### Table of volume per atom, density and band gap for crystals that contain chlorine

Using the unnamed code and PBE, we calculated the volume per atom, density and band gap for 10 crystals that contain chlorine, and the table shows the results.

| crystal | volume per atom (Å³) | density (g/cm³) | band gap (eV) |
|---|---|---|---|
| Hf2Si2PCl (P4mm) | 17.2 | 7.712 | 0.00 |
| CsAu3SbCl (P3m1) | 35.8 | 6.810 | 0.73 |
| PbSbClO2 (Cmcm) | 19.7 | 6.678 | 1.98 |
| Ag2BrCl (P4/mmm) | 23.6 | 5.835 | 0.62 |
| TlCl (rock salt) | 34.8 | 5.716 | 2.56 |
| Sn6As3I2Cl (C2/m) | 30.5 | 5.559 | 0.00 |
| PbBrCl (Cmmm) | 37.0 | 4.822 | 2.67 |
| CsCaCl3 (cubic perovskite) | 32.6 | 2.842 | 5.34 |
| Li2BrCl (P-3m1) | 19.0 | 2.824 | 4.98 |
| NaH2ClO (Cmcm) | 14.6 | 1.735 | 4.98 |

Here band gap and density pull in opposite directions. Where the band gap is larger, the density is usually lower. Not every crystal fits. PbSbClO2 has a band gap of 1.98 eV and Sn6As3I2Cl one of 0.00 eV, so the band gap of PbSbClO2 is larger. Yet the density of PbSbClO2 is higher: 6.678 g/cm³ against 5.559 g/cm³.